Computed values for crystals of three elements: band gaps

Calculated band gaps are given for 11 crystals of three elements. The calculations were done with optB86b-vdW in VASP. A separate method, rVV10, was used earlier to relax the structures. The column of mean atomic mass comes from the formula, not from the calculations.

```
crystal	structure	band gap (eV)	mean atomic mass (u)
ZnGeO2	Pmma	0.19	42.5
SbTeS2	P1	0.20	78.4
VCrS4	P-6m2	0.00	38.5
Ge2Sb2Te5	P-3m1	0.31	114.1
Ga2Ge2Te5	P-3m1	0.00	102.5
WMoO6	Pmc2_1	1.43	47.0
CuGeSe2	P4mm	0.00	73.5
Ge2SeS	P2_1/m	1.12	64.1
CrMoS4	P-6m2	0.17	46.0
Zr3WTe8	P-6m2	0.00	123.2
Si2GeC	Cm	0.00	35.2
```

A clear link between mean atomic mass and band gap is not seen here.